# Net spin moment per atom, density of states near the Fermi level and work function for films with (110) faces

The values in the table are not measured but calculated: net spin moment per atom, density of states near the Fermi level and work function for 6 films with (110) faces, obtained with PBE in CP2K. These calculations start from structures that had already been relaxed with LDA.

| crystal | crystal structure | film | net moment per atom (μB) | DOS within 0.2 eV of the Fermi level (states/eV per atom) | work function (eV) |
|---|---|---|---|---|---|
| Fe2CoNi(110) | P4/mmm | 4.0 Å | 2.05 | 0.68 | 4.8 |
| MnAl2Ni(110) | P4/mmm | 7.8 Å | 0.65 | 0.51 | 4.8 |
| MnCrGe2(110) | Heusler | 4.1 Å | 1.28 | 0.60 | 4.8 |
| MnZn2Ni(110) | P4/mmm | 7.4 Å | 0.76 | 0.66 | 4.4 |
| MnZnS2(110) | – | 7 Å, Mn at the surface | 1.15 | 0.25 | 4.2 |
| MnZn3Sn2S6(110) | – | 7 Å, Sn at the surface | 0.38 | 0.15 | 3.8 |

The largest net spin moment per atom in the table is that of Fe2CoNi(110), at 2.05 μB. At the other end stands MnZn3Sn2S6(110), with 0.38 μB. If we order the crystals by density of states near the Fermi level, the net spin moment per atom mostly increases along the list as well. A case that runs against it is MnAl2Ni(110), whose density of states near the Fermi level of 0.51 states/eV per atom exceeds the 0.25 states/eV per atom of MnZnS2(110), while its net spin moment per atom of 0.65 μB is smaller than the value for MnZnS2(110), 1.15 μB. Splitting the table helps: the 3 crystals that contain zinc average 0.76 μB in net spin moment per atom, while the others average 1.33 μB.